Calculated band gaps of crystals that contain hydrogen

The table lists the band gaps of 12 crystals that contain hydrogen, calculated with G0W0@PBE in ABINIT. The crystal structures were relaxed beforehand with PBE+D3(BJ), a different method from the one used for these values. The mean atomic mass is not a result of the calculations. It follows from the chemical formula.

\begin{tabular}{lrr}
\hline
crystal & mean atomic mass (u) & band gap (eV) \\
\hline
KLiH2O2 (C2) & 13 & 5.70 \\
NaHO (P4/nmm) & 13 & 6.32 \\
Rb3HI2 (P4/mmm) & 85 & 5.26 \\
HC (P-3m1) & 7 & 5.73 \\
CaHBr (P4/nmm) & 40 & 6.19 \\
LiHO (P4/nmm) & 8 & 7.49 \\
K3HI2 (P4/mmm) & 62 & 5.63 \\
SrHI (P4/nmm) & 72 & 4.71 \\
CaH2O2 (P-3m1) & 15 & 6.82 \\
SrHBr (P4/nmm) & 56 & 5.63 \\
SrHCl (P4/nmm) & 41 & 6.14 \\
Na3HI2 (P4/mmm) & 54 & 5.69 \\
\hline
\end{tabular}

The table shows a tendency for the mean atomic mass and the band gap to vary in opposite directions. CaH2O2 and HC are one exception. CaH2O2 has the higher mean atomic mass of the two, 15 u compared with 7 u, while its band gap, 6.82 eV, is larger than that of HC, 5.73 eV.

The tendency is also not followed by CaHBr relative to KLiH2O2: with a higher mean atomic mass (40 u as opposed to 13 u), CaHBr has a larger band gap (6.19 eV as opposed to 5.70 eV). Along SrHCl 6.14 eV, SrHBr 5.63 eV, SrHI 4.71 eV, one element descends its group, and each step lowers the band gap. For the 4 crystals that contain oxygen, the band gap averages 6.58 eV. The remaining crystals average 5.62 eV.